**Calculated mean nearest-neighbour distance, maximum zone-centre phonon frequency without LO shift and minimum optical phonon frequency of crystals of space group P4/mmm**

For 13 crystals of space group P4/mmm, mean nearest-neighbour distance, maximum zone-centre phonon frequency without LO shift and minimum optical phonon frequency were calculated with UPET 0.3.1 at the PET-MAD-S 1.6 level, and the results are collected below.

```
crystal     mean nearest-neighbour distance (Å)  max. phonon at Γ, no LO shift (cm⁻¹)  min. optical phonon at Γ (cm⁻¹)
Cu4BN2Cl                                  1.871                               1444.45                            32.54
W3MoO12                                   1.895                                964.23                          -335.10
Li5CuSO2                                  1.968                                652.46                           151.59
Li5GaTeN2                                 2.114                                826.51                            84.51
Na2AlAuCl6                                2.523                                482.87                          -169.95
Al4Cu3Pt                                  2.590                                373.76                            76.60
TiTaRu2                                   2.698                                235.16                           126.04
Ti3Zn2W                                   2.722                                264.00                           105.05
TaAl                                      2.800                                287.66                           221.22
Ti4Al5Ag                                  2.821                                328.12                            62.08
Rb4Cd2CS2                                 2.979                                238.56                           -59.50
SrMgBr4                                   3.027                                189.07                           -87.13
CsRbPb2Cl6                                3.055                                253.06                           -32.78
```

At 3.055 Å, the mean nearest-neighbour distance of CsRbPb2Cl6 is the largest in the set, while Cu4BN2Cl comes lowest with 1.871 Å. In general, the mean nearest-neighbour distance is smaller where the maximum zone-centre phonon frequency without LO shift is higher, with some exceptions. The trend does not hold for Ti4Al5Ag and TiTaRu2. Although Ti4Al5Ag has the higher maximum zone-centre phonon frequency without LO shift (328.12 cm⁻¹ against 235.16 cm⁻¹), its mean nearest-neighbour distance is larger: 2.821 Å against 2.698 Å. For the phonon frequencies listed here, any negative value denotes an imaginary frequency. Such a value means the structure, as set up, is not stable.